**Crystals that contain nitrogen: Young's modulus and effective electron mass**

We calculate the Young's modulus and effective electron mass of 12 crystals that contain nitrogen with rVV10 in the unnamed code and collect the values in the table below.

```json
[
  {"crystal": "SnH22C16Br6N2F2", "structure": "P-1", "Young's modulus (GPa)": 9.6, "electron mass (mₑ)": 2.242},
  {"crystal": "HgH4C3Br2N", "structure": "P-1", "Young's modulus (GPa)": 13.1, "electron mass (mₑ)": 1.144},
  {"crystal": "Cu2C2SN2O", "structure": "Pm", "Young's modulus (GPa)": 14.1, "electron mass (mₑ)": 0.924},
  {"crystal": "AsPN2F4", "structure": "Cm", "Young's modulus (GPa)": 19.1, "electron mass (mₑ)": 0.871},
  {"crystal": "Au2C2SN2O", "structure": "Pm", "Young's modulus (GPa)": 13.9, "electron mass (mₑ)": 0.836},
  {"crystal": "ZnCdC2N4", "structure": "P-3m1", "Young's modulus (GPa)": 62.4, "electron mass (mₑ)": 0.667},
  {"crystal": "ZnCdC2N4", "structure": "R-3m", "Young's modulus (GPa)": 60.4, "electron mass (mₑ)": 0.654},
  {"crystal": "ZnCN2", "structure": "R-3m", "Young's modulus (GPa)": 86.5, "electron mass (mₑ)": 0.635},
  {"crystal": "AlGa2B2N5", "structure": "Imm2", "Young's modulus (GPa)": 352.7, "electron mass (mₑ)": 0.465},
  {"crystal": "Ge2BrN", "structure": "Pmn2_1", "Young's modulus (GPa)": 44.0, "electron mass (mₑ)": 0.437},
  {"crystal": "B2PN", "structure": "C2/m", "Young's modulus (GPa)": 142.9, "electron mass (mₑ)": 0.283},
  {"crystal": "Al2PN", "structure": "P-6m2", "Young's modulus (GPa)": 47.8, "electron mass (mₑ)": 0.165}
]
```

The table shows a tendency for the effective electron mass to decrease as the Young's modulus increases. Compare ZnCdC2N4 (P-3m1) with Ge2BrN: ZnCdC2N4 (P-3m1) has the higher Young's modulus (62.4 GPa versus 44.0 GPa) but the larger effective electron mass (0.667 mₑ versus 0.437 mₑ). ZnCN2 and Al2PN also break the tendency: ZnCN2 has the higher Young's modulus (86.5 GPa against 47.8 GPa), yet its effective electron mass is larger than that of Al2PN (0.635 mₑ against 0.165 mₑ). The effective electron mass peaks at 2.242 mₑ for SnH22C16Br6N2F2 and bottoms out at 0.165 mₑ for Al2PN.